Computed surface energy, minimum direct gap and ionisation energy for a set of films that contain antimony

The table contains 8 films that contain antimony. For each crystal it shows the surface energy, minimum direct gap and ionisation energy, calculated with r2SCAN in GPAW.

| crystal | crystal structure | film | surface energy (J/m²) | minimum direct gap (eV) | ionisation energy (eV) |
|---|---|---|---|---|---|
| MgSb2O6(100) | P4_2/mnm | 9.5 Å | 1.49 | 2.4 | 8.59 |
| Ga3In2Sb5(100) | Imm2 | 4.4 Å | 0.42 | 1.4 | 5.07 |
| GaIn2Sb3(100) | Imm2 | 6.8 Å | 0.50 | 0.8 | 4.81 |
| Li2InSbSe4(100) | I-4m2 | 11.1 Å | 0.17 | 0.6 | 4.80 |
| InSb(10-10) | wurtzite | 11.9 Å | 0.39 | 0.8 | 4.76 |
| GaSb(10-10) | wurtzite | 11.2 Å | 0.48 | 0.9 | 4.70 |
| CdSb(010) | Pbca | 8.3 Å | 0.40 | 1.2 | 4.67 |
| TiCoSb(110) | half-Heusler | 8.3 Å | 1.92 | 0.4 | 4.42 |

The highest surface energy in the table belongs to TiCoSb(110) (1.92 J/m²), and the lowest to Li2InSbSe4(100) (0.17 J/m²). There is no clear trend linking the surface energy to the minimum direct gap in this set of crystals.